For 15 crystals of space group P4/mmm, the densities of states near the Fermi level were calculated with r2SCAN, using VASP, and are collected in the table. Structural relaxation had been carried out separately, with PBE, prior to these calculations. The mean atomic mass is not a calculated result. It follows directly from the chemical formula.

```
crystal     mean atomic mass (u)  DOS within 0.2 eV of the Fermi level (states/eV per atom)
Fe2Co2N                     48.7                                                       0.70
NiRuSi4                     45.4                                                       0.36
LaLuTi2O6                   50.6                                                       0.41
LaYNi2S6                    53.8                                                       0.49
HfNbC2                      73.9                                                       0.28
CaFeO2                      32.0                                                       0.31
Ca2TiCrO6                   27.6                                                       0.32
SrCaCu2Se4                  71.3                                                       0.29
YCoGe5                      73.0                                                       0.54
Ca2NbFeO6                   32.5                                                       0.13
Ba2MnCoO6                   48.5                                                       0.49
Ba2VFeO6                    47.7                                                       0.15
YbLaTi2O6                   50.4                                                       0.26
Ba2HfVO6                    60.0                                                       0.20
KLaRu2O6                    47.6                                                       0.29
```

The density of states near the Fermi level and the mean atomic mass do not appear to be related in any clear way here. Among the listed crystals, 3 contain cobalt. Their mean density of states near the Fermi level is 0.58 states/eV per atom, compared with 0.29 states/eV per atom for the rest. The density of states near the Fermi level is highest for Fe2Co2N and lowest for Ca2NbFeO6, with values of 0.70 states/eV per atom and 0.13 states/eV per atom respectively.